# Films that contain cobalt, calculated mean nearest-neighbour distance and maximum atomic spin moment

For 14 films that contain cobalt, the table gives the mean nearest-neighbour distance and maximum atomic spin moment, as calculated with PBEsol in Quantum ESPRESSO.

```
crystal       crystal structure                     film  mean nearest-neighbour distance (Å)  max. spin moment of an atom (μB)
Co2B(101)                I4/mcm                    4.8 Å                               2.0409                              1.19
MgCo2O3(001)                  –  12 Å, Mg at the surface                               2.0486                              2.51
Fe3Co(010)                 Cmmm                    4.0 Å                               2.3639                              2.68
CoCu2(311)             fluorite                    4.9 Å                               2.3648                              1.80
CoNi(11-20)             WC type                    8.6 Å                               2.3815                              1.98
Fe2Co5(100)                C2/m                   12.2 Å                               2.3950                              2.79
Mn2CoNi(110)             P4/mmm                    6.1 Å                               2.3968                              3.28
CoAu(111)                     –   8 Å, Au at the surface                               2.4046                              1.73
Fe2CoNi(100)              I-4m2                    5.2 Å                               2.4181                              2.87
Co2PtIr(100)              I-4m2                    3.7 Å                               2.4395                              2.03
Fe2CoPt(110)               Pmmm                    6.3 Å                               2.4429                              2.93
CoNiPd2(110)               Pmmm                    4.3 Å                               2.4666                              2.08
CoRu(0001)                    –   8 Å, Co at the surface                               2.5000                              1.74
CoPt(001)                     –   9 Å, Pt at the surface                               2.5544                              2.05
```

There is no clear relation between the maximum atomic spin moment and the mean nearest-neighbour distance of these crystals. The largest mean nearest-neighbour distance belongs to CoPt(001), at 2.5544 Å. The smallest belongs to Co2B(101), at 2.0409 Å.